Computed elastic constant C33 and elastic constant C11 for crystals that contain tin

In a series of SevenNet 0.13.0 calculations with SevenNet-l3i5, the elastic constant C33 and elastic constant C11 were determined for 9 crystals that contain tin, and the table summarizes the outcome. The mean atomic mass is included for comparison. It follows from the formula and is not an outcome of the calculations.

| crystal | C33 (GPa) | C11 (GPa) | mean atomic mass (u) |
|---|---|---|---|
| MgSnO3 (R32) | 241.2 | 249.8 | 38 |
| Mg2SnPCl3 (P4/mmm) | 122.9 | 112.9 | 44 |
| ZrSi2SnO8 (I-4m2) | 409.2 | 348.3 | 33 |
| Mg2SnPF3 (P4/mmm) | 132.4 | 140.5 | 36 |
| Mg2SnPBr3 (P4/mmm) | 106.3 | 101.7 | 63 |
| Ti6GaSn (P-6m2) | 166.2 | 135.7 | 59 |
| Si5Sn (P3m1) | 127.7 | 122.0 | 43 |
| GeSn (wurtzite) | 88.8 | 74.7 | 96 |
| Ti4AlMo2Sn (R-3m) | 221.4 | 178.9 | 66 |

Within the table, ZrSi2SnO8 has the highest elastic constant C11, at 348.3 GPa, while GeSn has the lowest, at 74.7 GPa. Crystals with a higher elastic constant C33 tend to have a higher elastic constant C11 as well, although the trend is not strict. Not all crystals follow the trend, as Ti6GaSn and Mg2SnPF3 show. The elastic constant C33 is higher for Ti6GaSn (166.2 GPa versus 132.4 GPa), but the elastic constant C11 of Ti6GaSn, 135.7 GPa, is lower than that of Mg2SnPF3, 140.5 GPa. When one element is exchanged for the next one down its group, as in Mg2SnPF3 140.5 GPa, Mg2SnPCl3 112.9 GPa, Mg2SnPBr3 101.7 GPa, the elastic constant C11 decreases at each step.